**Table of density, band gap, volume per atom and elastic constant C11 for crystals of space group R-3m**

This table gives calculated values of the density, band gap, volume per atom and elastic constant C11 for 12 crystals of space group R-3m, obtained with rev-vdW-DF2 in CP2K.

| crystal | density (g/cm³) | band gap (eV) | volume per atom (Å³) | C11 (GPa) |
|---|---|---|---|---|
| ScGaN2 | 5.611 | 1.496 | 10.6 | 406.19 |
| YAlN2 | 5.165 | 0.674 | 11.6 | 327.63 |
| MgAl | 2.128 | 0.000 | 20.0 | 70.57 |
| Zr2Si | 5.422 | 0.000 | 21.5 | 122.77 |
| SiGe | 3.796 | 0.359 | 22.0 | 153.62 |
| Sb2S3 | 4.581 | 0.171 | 24.6 | 99.77 |
| CdCl2 | 3.987 | 3.090 | 25.4 | 53.23 |
| Bi2TeS2 | 6.905 | 0.904 | 29.3 | 81.31 |
| CdBr2 | 5.067 | 2.505 | 29.7 | 47.43 |
| GeSn | 5.160 | 0.000 | 30.8 | 65.21 |
| SrAs2C | 3.041 | 0.704 | 34.1 | 27.21 |
| CdI2 | 5.438 | 1.991 | 37.3 | 41.10 |

There is a general tendency for the volume per atom to be smaller where the elastic constant C11 is higher. Compare SiGe (elastic constant C11 153.62 GPa, volume per atom 22.0 Å³) with MgAl (elastic constant C11 70.57 GPa, volume per atom 20.0 Å³). The elastic constant C11 is higher for SiGe, but the volume per atom is larger, contrary to the tendency. The mean elastic constant C11 is 47.25 GPa for the 3 crystals that contain cadmium and 150.48 GPa for all others. The members of the series CdCl2 53.23 GPa, CdBr2 47.43 GPa, CdI2 41.10 GPa differ in a single element, taken from successive periods of one group. The elastic constant C11 drops from each member to the next.